For 10 crystals of space group I4_1md I have computed the density, Poisson's ratio and mean nearest-neighbour distance with r2SCAN, using VASP 6.6.1. The results are collected in the table below. Note that only the mean atomic mass is not calculated here: it is determined by the formula.

| crystal | density (g/cm³) | Poisson's ratio | mean atomic mass (u) | mean nearest-neighbour distance (Å) |
|---|---|---|---|---|
| TaS | 11.510 | 0.2916 | 106.5 | 2.50 |
| TaAs | 12.211 | 0.2699 | 127.9 | 2.61 |
| Ga2TeSe2 | 4.845 | 0.2126 | 85.0 | 2.45 |
| Ga2TeS2 | 4.234 | 0.2004 | 66.2 | 2.35 |
| TaP | 11.168 | 0.2547 | 106.0 | 2.53 |
| VS | 5.238 | 0.2264 | 41.5 | 2.37 |
| NbS | 6.658 | 0.2714 | 62.5 | 2.51 |
| NbP | 6.386 | 0.2663 | 61.9 | 2.55 |
| NbAs | 7.931 | 0.2825 | 83.9 | 2.62 |
| TiS | 4.471 | 0.2068 | 40.0 | 2.48 |

A higher density goes, in most cases, with a higher Poisson's ratio. A counterexample: TaAs (density 12.211 g/cm³, Poisson's ratio 0.2699) and NbAs (density 7.931 g/cm³, Poisson's ratio 0.2825). The density of TaAs is higher, yet its Poisson's ratio is lower. Likewise, TaP has a higher density than NbS, at 11.168 g/cm³ against 6.658 g/cm³, while its Poisson's ratio of 0.2547 is nonetheless lower than the value of 0.2714 for NbS. The highest Poisson's ratio in the table belongs to TaS and the lowest to Ga2TeS2.